Poisson's ratio and shear modulus of 14 crystals of space group C2 that contain arsenic, from PET-MAD-S 1.6 calculations in UPET 0.3.1.

| crystal | Poisson's ratio | shear modulus (GPa) |
|---|---|---|
| Cd2Ge2AsP3 | 0.29 | 33 |
| Ta4As3P | 0.25 | 98 |
| Ga2In4Sb3As3 | 0.28 | 26 |
| Nb4As3P | 0.26 | 90 |
| Cd4GeSn3As8 | 0.31 | 24 |
| AlGa2In4As7 | 0.27 | 31 |
| In5Sb2AsN2 | 0.31 | 30 |
| Nb4AsN3 | 0.26 | 139 |
| Ga2In4Sb3As2P | 0.28 | 27 |
| Al2AsP | 0.25 | 43 |
| Ga3In2As5 | 0.26 | 34 |
| ZnBeGe2As2P2 | 0.23 | 50 |
| Al2GaIn4As7 | 0.28 | 31 |
| Cd2Sn2AsP3 | 0.31 | 26 |

Crystals with a higher shear modulus mostly have a lower Poisson's ratio. An exception is Nb4AsN3: its shear modulus is higher than that of ZnBeGe2As2P2 (139 GPa against 50 GPa), yet its Poisson's ratio is higher (0.26 against 0.23). Of all entries, Nb4AsN3 has the highest shear modulus and Cd4GeSn3As8 the lowest shear modulus, with 139 GPa and 24 GPa. For the 6 crystals that contain indium, the mean shear modulus is 30 GPa, compared with 63 GPa for the rest.